The table below lists the maximum gap near the Fermi level and defect formation energy of 8 point defects in crystals that contain arsenic, as calculated with LDA in GPAW 26.7.0.

<table>
<tr><th>crystal</th><th>crystal structure</th><th>defect</th><th>max. gap near the Fermi level (eV)</th><th>defect formation energy (eV)</th></tr>
<tr><td>SbAsTe2S</td><td>–</td><td>Sb-on-Te antisite (3-fold site), sheet, cell of 35 atoms</td><td>0.791</td><td>0.6</td></tr>
<tr><td>Al6As5P</td><td>P3m1</td><td>As vacancy (site 1 of 5), cell of 35 atoms</td><td>0.642</td><td>3.9</td></tr>
<tr><td>AlAs</td><td>wurtzite</td><td>Al interstitial, cell of 49 atoms</td><td>0.922</td><td>3.8</td></tr>
<tr><td>GaIn2As3</td><td>I-4m2</td><td>As vacancy (next to 2 Ga and 2 In), cell of 29 atoms</td><td>0.482</td><td>2.7</td></tr>
<tr><td>Ga5As4P</td><td>R3m</td><td>Ga vacancy (site 4 of 5), cell of 29 atoms</td><td>0.279</td><td>3.2</td></tr>
<tr><td>AlBAs2</td><td>R3m</td><td>As vacancy (next to 1 Al and 3 B), cell of 27 atoms</td><td>0.623</td><td>3.8</td></tr>
<tr><td>AlGaInAs3</td><td>Pmm2</td><td>In vacancy (site 1 of 2), cell of 23 atoms</td><td>0.304</td><td>3.3</td></tr>
<tr><td>GaBAsP</td><td>R3m</td><td>B-on-As antisite, −1.2% biaxial strain in the (0001) plane, cell of 28 atoms</td><td>0.323</td><td>2.5</td></tr>
</table>

At one end of the range lies the Al interstitial in AlAs, whose maximum gap near the Fermi level of 0.922 eV is the largest in the table. At the other end lies the Ga vacancy in Ga5As4P, with 0.279 eV. If the crystals are sorted by defect formation energy, the values of maximum gap near the Fermi level show no recognisable trend. The 4 crystals that contain gallium have a mean maximum gap near the Fermi level of 0.347 eV, whereas the mean for the others is 0.745 eV. Neutral defects are considered, and the energies are referred to the pure elements as the source and sink of atoms.